**Data on bulk modulus and volume per atom for crystals of three elements**

For 20 crystals of three elements, the bulk modulus and volume per atom were calculated with MACE-MPA-0+D3(BJ) using MACE and are given below.

| crystal | structure | bulk modulus (GPa) | volume per atom (Å³) |
|---|---|---|---|
| SiGeS4 | Pbcm | 20.70 | 24.6 |
| La2I3Cl3 | Amm2 | 24.68 | 31.8 |
| CaMgO4 | P2_1/c | 114.90 | 11.3 |
| Sr2SiO4 | I4/mmm | 139.00 | 12.1 |
| Ca2PtO4 | Pbam | 126.57 | 12.5 |
| ZrHf4S10 | C2/m | 46.18 | 21.7 |
| NbAlO4 | Pnc2 | 180.61 | 10.3 |
| Ca4TeSe3 | Cm | 31.57 | 37.2 |
| YSbO4 | P2/c | 119.77 | 12.8 |
| GeTeO4 | Cmmm | 174.52 | 12.0 |
| NbCuO3 | R-3 | 129.32 | 11.6 |
| MgGeO3 | R32 | 172.94 | 9.8 |
| MgSn5O6 | Pmm2 | 51.47 | 17.9 |
| Sn6Se11S | Cm | 28.60 | 25.5 |
| Y3Sc4N7 | R-3m | 193.60 | 12.6 |
| TeSe3O12 | P-1 | 102.98 | 10.9 |
| Mg3AsP | Cmme | 58.23 | 21.9 |
| ZrHfCl8 | P-1 | 13.52 | 28.1 |
| BiSb3S6 | Cm | 31.30 | 24.2 |
| TlCu7O4 | P2/m | 72.34 | 14.1 |

A larger volume per atom mostly goes with a lower bulk modulus. The trend does not hold for Y3Sc4N7 and TeSe3O12. Although the volume per atom of Y3Sc4N7 is larger (12.6 Å³ versus 10.9 Å³), its bulk modulus, 193.60 GPa, is higher than that of TeSe3O12, 102.98 GPa. The highest bulk modulus belongs to Y3Sc4N7 (193.60 GPa), the lowest to ZrHfCl8 (13.52 GPa).